Each row gives the calculated change in volume per atom and distance to the site's neighbours of one of 13 point defects in crystals that contain tungsten (EAM, LAMMPS).

| crystal | crystal structure | defect | change in volume (%) | mean distance to neighbours (Å) |
|---|---|---|---|---|
| W7Mo | Pm-3 | 12.5% Pb | 1.0 | 2.94 |
| WMo2 | CdI2 type | Zr-doped, cell of 27 atoms | 0.9 | 2.77 |
| Ta15W | Pm-3m | Zr-doped, cell of 32 atoms | 0.7 | 2.90 |
| Ti2W5 | Fmmm | 12.5% Zr | 0.6 | 2.81 |
| Ta2W2Mo | R3m | Ag-doped, cell of 35 atoms | 0.6 | 2.81 |
| TiW7 | P2/m | Zr-doped, cell of 32 atoms | 0.4 | 2.80 |
| WMo7 | Im-3m | Au-doped, cell of 32 atoms | 0.4 | 2.74 |
| WMo3 | Immm | 3.7% Ta | 0.3 | 2.74 |
| TaWMo2 | P2/m | 12.5% Ti | 0.2 | 2.77 |
| TaCo6W | P-6m2 | 5.56% Ni | -0.1 | 2.58 |
| Al5CuW2 | Cmmm | Ni-doped, +1.6% biaxial strain in the (110) plane, cell of 32 atoms | -0.2 | 2.75 |
| FeW3 | Fm-3m | Cu-doped, cell of 32 atoms | -0.7 | 2.64 |
| TaW | Cmmm | 6.25% Fe | -0.8 | 2.74 |

The distance to the site's neighbours is largest for W7Mo with 12.5% Pb, at 2.94 Å, and smallest for TaCo6W with 5.56% Ni, at 2.58 Å. Crystals with a larger distance to the site's neighbours mostly have a larger change in volume per atom as well. TaW with 6.25% Fe goes against this: its distance to the site's neighbours is larger than that of TaCo6W with 5.56% Ni (2.74 Å against 2.58 Å), yet its change in volume per atom is smaller (-0.8 % against -0.1 %).